The table below lists the change in volume per atom, distance to the site's neighbours and maximum gap near the Fermi level of 10 point defects in crystals that contain phosphorus, calculated with PBE in VASP.

| crystal | crystal structure | defect | change in volume (%) | mean distance to neighbours (Å) | max. gap near the Fermi level (eV) |
|---|---|---|---|---|---|
| Al2GaP3 | Cm | In-doped, cell of 24 atoms | 1.977 | 2.53 | 1.60 |
| Al5AsP4 | I-4 | Te-doped, cell of 40 atoms | 0.816 | 2.70 | 1.48 |
| Ca2PI | R-3m | 25% Se | -4.595 | 3.14 | 1.32 |
| GaP | zinc blende | 12.5% Se | 3.106 | 2.56 | 0.88 |
| AlIn4P5 | R3m | 8.33% Zn | -1.914 | 2.40 | 0.78 |
| AlGa3As3P | Cm | Si-doped, cell of 32 atoms | 0.464 | 2.39 | 0.64 |
| Ga5InP6 | P3m1 | 20% Zn | -0.426 | 2.40 | 0.61 |
| B3PN2 | Cm | Ge-doped, cell of 36 atoms | 4.298 | 1.84 | 0.50 |
| Ga5In2P7 | R3m | 20% Zn | -0.589 | 2.40 | 0.43 |
| GaB4P5 | Cm | Te-doped, cell of 30 atoms | 3.081 | 2.28 | 0.37 |

Of all crystals in the table, In-doped Al2GaP3 has the largest maximum gap near the Fermi level (1.60 eV), and Te-doped GaB4P5 has the smallest maximum gap near the Fermi level (0.37 eV). The distance to the site's neighbours and the maximum gap near the Fermi level tend to move together in this table, although not every pair of crystals follows the pattern.

Not every pair fits. Take Ca2PI with 25% Se (distance to the site's neighbours 3.14 Å, maximum gap near the Fermi level 1.32 eV) and In-doped Al2GaP3 (distance to the site's neighbours 2.53 Å, maximum gap near the Fermi level 1.60 eV): Ca2PI with 25% Se has the larger distance to the site's neighbours, yet its maximum gap near the Fermi level is smaller. The 4 crystals that contain aluminium have a mean maximum gap near the Fermi level of 1.12 eV, the others one of 0.69 eV.